Mean nearest-neighbour distance, Poisson's ratio, bulk modulus and Young's modulus calculated for crystals that contain copper

I calculated the mean nearest-neighbour distance, Poisson's ratio, bulk modulus and Young's modulus of 16 crystals that contain copper with PBEsol, using Quantum ESPRESSO, and collected the results in the following table.

| crystal | mean nearest-neighbour distance (Å) | Poisson's ratio | bulk modulus (GPa) | Young's modulus (GPa) |
|---|---|---|---|---|
| GaCuO2 (R-3m) | 1.8802 | 0.3361 | 169 | 166.38 |
| Cu3N (ReO3 type) | 1.8824 | 0.3593 | 136 | 114.61 |
| ScInCu2O4 (R-3m) | 1.8962 | 0.3677 | 144 | 114.48 |
| YCuO3 (cubic perovskite) | 2.0222 | 0.3086 | 204 | 233.72 |
| MgCu2SiS4 (I-42m) | 2.2162 | 0.3423 | 85 | 80.33 |
| AlCuHg2Se4 (I-4) | 2.4566 | 0.3510 | 61 | 54.64 |
| AlNiCu (P3m1) | 2.4583 | 0.3266 | 153 | 159.63 |
| ZnNiCu2 (P4/mmm) | 2.4996 | 0.3128 | 175 | 196.40 |
| SrCaCu4Si4 (Cmmm) | 2.5300 | 0.2438 | 100 | 154.04 |
| CuW (P4/nmm) | 2.5662 | 0.3580 | 234 | 199.32 |
| Cu6AuPt (Fm-3m) | 2.6041 | 0.3337 | 191 | 190.21 |
| Al2CuAu (P2/m) | 2.6057 | 0.3738 | 123 | 93.26 |
| YCuAs2 (P4/nmm) | 2.6502 | 0.2578 | 101 | 146.77 |
| HfAlCu2 (Heusler) | 2.6549 | 0.3348 | 150 | 148.23 |
| CuAuSn2 (P-3m1) | 2.6666 | 0.3454 | 93 | 86.28 |
| ZrInCu2 (Heusler) | 2.7438 | 0.3179 | 135 | 147.08 |

The highest Young's modulus in the table was found for YCuO3, at 233.72 GPa, while the lowest Young's modulus was that of AlCuHg2Se4, at 54.64 GPa. I found that a higher bulk modulus usually went together with a higher Young's modulus. This did not hold for ScInCu2O4 and SrCaCu4Si4. The bulk modulus of ScInCu2O4 was higher, 144 GPa against 100 GPa, yet its Young's modulus was lower, 114.48 GPa against 154.04 GPa.